The data set covers 11 crystals that contain scandium. For each crystal it gives band gap, mean nearest-neighbour distance and density, calculated with HSE06 using the unnamed code.

| crystal | structure | band gap (eV) | mean nearest-neighbour distance (Å) | density (g/cm³) |
|---|---|---|---|---|
| Sc2FeGe2Sn4 | I4/mmm | 0.0 | 2.65 | 6.723 |
| LuScAs2O8 | I-4m2 | 6.0 | 1.77 | 5.686 |
| ScAl3N4 | P-43m | 4.5 | 1.93 | 3.327 |
| ScAgS2 | P-42_1m | 1.7 | 2.55 | 4.648 |
| ScTiO3 | Pmn2_1 | 0.8 | 2.05 | 4.812 |
| Sc2Se3 | Pnma | 0.9 | 2.75 | 5.149 |
| ScInN2 | P-4m2 | 2.3 | 2.11 | 5.232 |
| Sc3AlN4 | Amm2 | 3.5 | 1.99 | 3.282 |
| ScAlN2 | Cmmm | 3.7 | 1.94 | 3.243 |
| Y3Sc2AlN6 | C2/m | 1.3 | 2.23 | 5.167 |
| ScInCu2 | Heusler | 0.0 | 2.77 | 7.244 |

The mean nearest-neighbour distance ranges from 1.77 Å for LuScAs2O8 to 2.77 Å for ScInCu2. Crystals with a larger mean nearest-neighbour distance mostly have a smaller band gap. ScAgS2 and ScTiO3 run against this tendency. The mean nearest-neighbour distance of ScAgS2 is larger, at 2.55 Å against 2.05 Å. Yet its band gap is larger, at 1.7 eV against 0.8 eV.